Below are the defect formation energy and maximum shift of a host atom of 6 copper interstitials. All values were calculated at the r2SCAN level with GPAW 26.7.0.

| crystal | crystal structure | defect | defect formation energy (eV) | max. shift of a host atom (Å) |
|---|---|---|---|---|
| Ga2BiSe4 | P4/nnc | Cu interstitial, cell of 29 atoms | 1.7 | 0.14 |
| CsCdF3 | cubic perovskite | Cu interstitial, cell of 41 atoms | 4.5 | 0.43 |
| NaSbTe2 | R-3m | Cu interstitial, cell of 29 atoms | 1.4 | 0.28 |
| CaBr2 | P4_2/mnm | Cu interstitial, cell of 25 atoms | 3.3 | 0.27 |
| SnC | P6_3mc | Cu interstitial, cell of 33 atoms | 4.0 | 0.10 |
| PbS | rock salt | Cu interstitial, cell of 33 atoms | 1.5 | 0.30 |

The Cu interstitial in SnC shows the smallest maximum shift of a host atom (0.10 Å), and the Cu interstitial in CsCdF3 the largest (0.43 Å). Comparing the maximum shift of a host atom with the defect formation energy across the table, no consistent relation emerges.